Computed minimum direct gaps of crystals of two elements

Here we list minimum direct gaps for 14 crystals of two elements. The calculations used PBEsol and were run in Elk. The structures used here come from an earlier relaxation with r2SCAN. Mean atomic mass comes from the chemical formula, not from the calculations.

```
crystal    structure  mean atomic mass (u)  minimum direct gap (eV)
CdTe        wurtzite                   120                     0.59
CdAs2         I4_122                    87                     0.81
InO           I4/mmm                    65                     0.48
In2S3          P-3m1                    65                     1.10
GaN         wurtzite                    42                     1.85
CrSi2         P6_222                    36                     0.53
AlP      zinc blende                    29                     3.14
Mg3P2          Pn-3m                    27                     1.11
BP          wurtzite                    21                     2.70
BP              R-3m                    21                     2.35
AlN         wurtzite                    20                     4.16
SiC         wurtzite                    20                     3.86
SiO2           Fd-3m                    20                     5.54
Li3N          P6/mmm                     9                     1.28
```

Sorting by minimum direct gap roughly reverses the order by mean atomic mass. Crystals with a larger minimum direct gap mostly have a lower mean atomic mass. AlP is an exception. Its minimum direct gap is larger than that of Li3N (3.14 eV against 1.28 eV). Yet its mean atomic mass is higher: 29 u against 9 u. Among these crystals, the minimum direct gap of SiO2 is largest, at 5.54 eV. The minimum direct gap of InO is smallest, at 0.48 eV. Of the crystals listed, 3 contain silicon. On average their minimum direct gap is 3.31 eV. The other crystals average 1.78 eV.